## Effective hole mass, minimum direct gap and effective electron mass across crystals that contain oxygen

For 6 crystals that contain oxygen, we calculated the effective hole mass, minimum direct gap and effective electron mass with GLLB-SC in GPAW, and the results are gathered in the table below. The crystal structures were not relaxed with the same method. That step had already been done with r2SCAN.

<table>
<tr><th>crystal</th><th>hole mass (mₑ)</th><th>minimum direct gap (eV)</th><th>electron mass (mₑ)</th></tr>
<tr><td>AlGa3O6 (R3)</td><td>1.7</td><td>5.91</td><td>0.324</td></tr>
<tr><td>SnO2 (P4_2/nmc)</td><td>1.4</td><td>3.10</td><td>0.221</td></tr>
<tr><td>Ge2N2O (Cmc2_1)</td><td>1.4</td><td>4.90</td><td>0.334</td></tr>
<tr><td>MgO (rock salt)</td><td>1.1</td><td>8.40</td><td>0.415</td></tr>
<tr><td>In2Sn2O7 (Fd-3m)</td><td>0.8</td><td>2.12</td><td>0.227</td></tr>
<tr><td>Hf2SnPbO6 (Amm2)</td><td>0.7</td><td>4.22</td><td>0.390</td></tr>
</table>

- Crystals with a larger minimum direct gap mostly have a larger effective electron mass as well, although this is a tendency rather than a strict rule.
- Compare AlGa3O6 with Hf2SnPbO6. Although the minimum direct gap of AlGa3O6 (5.91 eV) is larger than that of Hf2SnPbO6 (4.22 eV), the effective electron mass of AlGa3O6 (0.324 mₑ) is smaller than that of Hf2SnPbO6 (0.390 mₑ).
- Among these crystals, MgO has the largest minimum direct gap, at 8.40 eV, and In2Sn2O7 the smallest minimum direct gap, at 2.12 eV.
- If we separate out the 3 crystals that contain tin, their minimum direct gap averages 3.15 eV. For the rest, the average is 6.40 eV.